We consider 9 crystals of space group R-3m that contain nitrogen. Their density and volume per atom, given in the table, are results of PET-OMAD-S+D3(BJ) calculations carried out in UPET 0.3.1. It should be kept in mind that the mean atomic mass follows from the formula alone and is not a computed result.

```json
[
  {"crystal": "ZnSnN2", "density (g/cm³)": 8.11, "mean atomic mass (u)": 53.0, "volume per atom (Å³)": 10.853},
  {"crystal": "YIn3N4", "density (g/cm³)": 8.01, "mean atomic mass (u)": 61.2, "volume per atom (Å³)": 12.686},
  {"crystal": "ZnGeN2", "density (g/cm³)": 7.45, "mean atomic mass (u)": 41.5, "volume per atom (Å³)": 9.256},
  {"crystal": "ScGaIn2N4", "density (g/cm³)": 7.44, "mean atomic mass (u)": 50.0, "volume per atom (Å³)": 11.176},
  {"crystal": "YAlIn2N4", "density (g/cm³)": 7.15, "mean atomic mass (u)": 50.2, "volume per atom (Å³)": 11.655},
  {"crystal": "ZnSiN2", "density (g/cm³)": 6.05, "mean atomic mass (u)": 30.4, "volume per atom (Å³)": 8.333},
  {"crystal": "ScAl6InN8", "density (g/cm³)": 5.01, "mean atomic mass (u)": 27.1, "volume per atom (Å³)": 8.980},
  {"crystal": "ZrNCl", "density (g/cm³)": 4.77, "mean atomic mass (u)": 46.9, "volume per atom (Å³)": 16.309},
  {"crystal": "ScAlN2", "density (g/cm³)": 4.37, "mean atomic mass (u)": 25.0, "volume per atom (Å³)": 9.501}
]
```

Of the crystals in the table, ZnSnN2 has the highest density, at 8.11 g/cm³, and ScAlN2 the lowest, at 4.37 g/cm³. On the whole, crystals with a higher mean atomic mass also have a higher density.

The tendency does not hold in every case. Compare YAlIn2N4 and ZnGeN2: the former has the higher mean atomic mass (50.2 u against 41.5 u), but its density is lower (7.15 g/cm³ against 7.45 g/cm³). YAlIn2N4 is the less dense of the two, although its atoms are heavier. The reason is that they take up more room: the volume per atom is 11.655 Å³ for YAlIn2N4 against 9.256 Å³ for ZnGeN2. Since density is the mean atomic mass divided by the volume per atom, this accounts fully for the difference. The mean density is 5.51 g/cm³ among the 3 crystals that contain aluminium and 6.97 g/cm³ among the rest. The density increases steadily along ZnSiN2 6.05 g/cm³, ZnGeN2 7.45 g/cm³, ZnSnN2 8.11 g/cm³, where one element is replaced by the next one down its group.